# Calculated Young's modulus, mean nearest-neighbour distance, bulk modulus and minimum optical phonon frequency of crystals with the Heusler structure

Here 15 crystals with the Heusler structure are set side by side by their Young's modulus, mean nearest-neighbour distance, bulk modulus and minimum optical phonon frequency. Every value was computed with PET-OMat-S using UPET.

```
crystal  Young's modulus (GPa)  mean nearest-neighbour distance (Å)  bulk modulus (GPa)  min. optical phonon at Γ (cm⁻¹)
LiGa2Ru                  104.9                               2.6279                 110                           154.42
LiCd2Ru                   82.7                               2.8127                  86                           128.23
Li2NdSm                   24.8                               3.2956                  26                            90.56
Al2CoNi                  173.1                               2.4888                 161                           190.33
KNa2As                    27.7                               3.2248                  20                            87.55
Ac2ZnGe                   54.9                               3.3731                  44                            87.98
CrCo2Si                  217.2                               2.4411                 217                           230.56
Mn2ReSn                  113.7                               2.6315                 226                            80.49
Ti2NbPt                  166.7                               2.7558                 167                           163.11
Ni2AgSn                   75.4                               2.6733                 133                           138.97
Co2AgSn                  125.9                               2.6599                 140                           153.60
TaV2W                     83.1                               2.7055                 201                           131.23
TaAlFe2                  348.6                               2.5558                 221                           209.09
Li2TiAl                   94.1                               2.6836                  53                           225.85
CuAgPd2                   71.0                               2.7017                 132                           134.88
```

The Young's modulus and the mean nearest-neighbour distance tend to pull in opposite directions: where the Young's modulus is higher, the mean nearest-neighbour distance is usually smaller. The trend does not always hold. Ti2NbPt has a higher Young's modulus than Ni2AgSn (166.7 GPa against 75.4 GPa), yet its mean nearest-neighbour distance is larger: 2.7558 Å compared with 2.6733 Å. At one end of the range stands Ac2ZnGe, whose mean nearest-neighbour distance of 3.3731 Å is the largest here. At the other end is CrCo2Si, with 2.4411 Å.